Overview of lattice parameter a, density and Fermi velocity in crystals with the bcc structure

For 10 crystals with the bcc structure, the table gives the lattice parameter a, density and Fermi velocity calculated with r2SCAN+SOC in the unnamed code.

```
crystal,a (Å),density (g/cm³),mean Fermi velocity (×10⁵ m/s)
K,5.34,0.9,9.14
Rb,5.74,1.5,8.24
Cs,6.26,1.8,6.15
Zr,3.58,6.6,4.09
In,3.75,7.2,15.86
Sb,3.78,7.5,14.34
Nb,3.30,8.6,5.83
Mo,3.15,10.2,8.17
Bi,4.00,10.8,11.51
Hf,3.54,13.4,3.77
```

Where the lattice parameter a is larger, the density tends to be lower. Not every pair follows this. For Bi, the lattice parameter a is larger than for Zr (4.00 Å against 3.58 Å), but the density is higher (10.8 g/cm³ against 6.6 g/cm³). The largest lattice parameter a in the table belongs to Cs (6.26 Å), the smallest to Mo (3.15 Å). For Zr, lattice parameter a is 3.58 Å and density is 6.6 g/cm³. For Hf, lattice parameter a is nearly the same at 3.54 Å, while density is clearly different at 13.4 g/cm³.